Calculated Fermi velocity and density for crystals of space group P4/mmm

The following table gives calculated values of Fermi velocity and density for 10 crystals of space group P4/mmm. All calculations used PBEsol and were run in VASP 6.6.1.

<table>
<tr><th>crystal</th><th>mean Fermi velocity (×10⁵ m/s)</th><th>density (g/cm³)</th></tr>
<tr><td>Cd2AsH</td><td>7.8</td><td>6.96</td></tr>
<tr><td>Hf2NiIr</td><td>3.6</td><td>15.61</td></tr>
<tr><td>Hf2VCo</td><td>3.0</td><td>12.16</td></tr>
<tr><td>SrIn2Ag</td><td>6.9</td><td>7.14</td></tr>
<tr><td>MnZn2</td><td>3.8</td><td>6.39</td></tr>
<tr><td>Hf2VRh</td><td>3.2</td><td>12.61</td></tr>
<tr><td>MgRu</td><td>3.7</td><td>6.90</td></tr>
<tr><td>TeSe</td><td>14.7</td><td>6.39</td></tr>
<tr><td>Zn2AsH</td><td>8.9</td><td>6.15</td></tr>
<tr><td>Ga2NiPt</td><td>6.4</td><td>12.27</td></tr>
</table>

Crystals with a higher Fermi velocity tend to have a lower density. Compare Cd2AsH and MnZn2: the Fermi velocity is 7.8 ×10⁵ m/s for Cd2AsH and 3.8 ×10⁵ m/s for MnZn2, so Cd2AsH has the higher Fermi velocity. Its density, however, is higher: 6.96 g/cm³ against 6.39 g/cm³. A further exception is Hf2NiIr. Its Fermi velocity is higher than that of Hf2VCo (3.6 ×10⁵ m/s against 3.0 ×10⁵ m/s), yet its density is higher (15.61 g/cm³ against 12.16 g/cm³). The density ranges from 6.15 g/cm³ for Zn2AsH to 15.61 g/cm³ for Hf2NiIr. The 3 crystals that contain hafnium have a mean density of 13.46 g/cm³. The others have a mean of 7.46 g/cm³.